**Table of in-plane Young's modulus and mean nearest-neighbour distance for a set of single layers that contain bromine**

Calculations with PET-OMAD-S in UPET 0.3.1 have now been completed for 7 single layers that contain bromine, and the table presents the resulting in-plane Young's modulus and mean nearest-neighbour distance.

<table>
<tr><th>crystal</th><th>in-plane Young's modulus (N/m)</th><th>mean nearest-neighbour distance (Å)</th></tr>
<tr><td>PbBr2</td><td>12.56</td><td>3.03</td></tr>
<tr><td>CdPb2Br6</td><td>15.89</td><td>2.84</td></tr>
<tr><td>Cd2PbBr6</td><td>19.70</td><td>2.81</td></tr>
<tr><td>Pb2BrN</td><td>37.70</td><td>2.45</td></tr>
<tr><td>PbBrF</td><td>43.86</td><td>2.73</td></tr>
<tr><td>Sn2BrN</td><td>64.57</td><td>2.37</td></tr>
<tr><td>Ge2BrN</td><td>76.40</td><td>2.17</td></tr>
</table>

- The in-plane Young's modulus ranges from 12.56 N/m for PbBr2 to 76.40 N/m for Ge2BrN.
- Where the mean nearest-neighbour distance is larger, the in-plane Young's modulus is usually lower.
- The comparison of PbBrF with Pb2BrN runs against this tendency. Although the mean nearest-neighbour distance of PbBrF is larger, at 2.73 Å compared with 2.45 Å, its in-plane Young's modulus of 43.86 N/m is higher than the 37.70 N/m of Pb2BrN.
- Averaged over the 3 crystals that contain nitrogen, the in-plane Young's modulus is 59.56 N/m. For the remaining crystals the mean is 23.00 N/m.